Calculated volume per atom and shear modulus of crystals of space group P4/mmm

For each of 7 crystals of space group P4/mmm, the table gives volume per atom and shear modulus. Values are results of PET-OMat-S calculations carried out with UPET 0.3.1.

```
crystal     volume per atom (Å³)  shear modulus (GPa)
Al4CoPtRu2                  13.4                 95.4
VPb2AsO6                    12.5                 73.5
MnAl2Ag                     14.8                 57.7
Al3PtRu2                    13.8                 93.0
SnPbTe2                     34.3                 19.2
Ga5PtW2                     15.8                 44.1
Hf2NiRu                     16.6                 58.0
```

At the upper end of the shear modulus range is Al4CoPtRu2 with 95.4 GPa. At the lower end is SnPbTe2 with 19.2 GPa. The volume per atom and the shear modulus broadly move in opposite directions: a larger volume per atom usually comes with a lower shear modulus. The tendency does not hold for Al4CoPtRu2 compared with VPb2AsO6. With a larger volume per atom (13.4 Å³, against 12.5 Å³ for VPb2AsO6), Al4CoPtRu2 has a higher shear modulus, 95.4 GPa against 73.5 GPa. Splitting the table by whether the crystals contain ruthenium gives mean shear moduli of 82.1 GPa for those 3 crystals and 48.6 GPa for the others.